Calculated effective hole mass and band gap of crystals that contain sodium

Below are effective hole mass and band gap of 19 crystals that contain sodium, calculated with r2SCAN using VASP 6.6.1.

```
crystal              hole mass (mₑ)  band gap (eV)
Na2CrO4 (Cmcm)                  3.3           2.89
Na2WSnO6 (R-3)                  3.1           3.40
Na2CO3 (C2/m)                   3.0           4.91
Na3ScBr4F2 (I4/mmm)             2.6           3.98
NaTi2BiO6 (R3)                  2.3           3.03
Na4SnO3 (Cc)                    1.9           2.14
Na3AsS4 (I-42m)                 1.9           2.72
Na3BS3 (C2/c)                   1.9           2.98
NaLiSe2 (P-6m2)                 1.3           0.69
NaLaZrHfO6 (I-4)                1.2           4.37
NaPt2S3 (R-3m)                  1.2           1.21
Na2HgI4 (P-42m)                 1.1           2.31
NaAgS (I4/mmm)                  1.1           2.20
Na6ZnS4 (P6_3mc)                0.8           2.77
Na4ZnAsP (R3m)                  0.8           1.18
KNa5Sb2 (P3m1)                  0.7           0.88
NaTaO2 (P6_3/mmc)               0.7           1.84
NaYS2 (R-3m)                    0.6           2.71
NaSrIn3P4 (P-43m)               0.3           0.64
```

- Na2CrO4 and NaSrIn3P4 mark the two ends of the range in effective hole mass, with 3.3 mₑ and 0.3 mₑ.
- On the whole, band gap follows effective hole mass: where the effective hole mass is larger, the band gap tends to be larger.
- The trend does not hold for NaLiSe2 and NaYS2. Although the effective hole mass of NaLiSe2 is larger (1.3 mₑ versus 0.6 mₑ), its band gap is smaller (0.69 eV versus 2.71 eV).
- Likewise, Na2CrO4 has a larger effective hole mass than NaLaZrHfO6, 3.3 mₑ compared with 1.2 mₑ, while its band gap is smaller, with 2.89 eV for Na2CrO4 and 4.37 eV for NaLaZrHfO6.

Not every crystal listed is known to be makeable. Calculations of this kind cannot decide that, and some exist only on paper.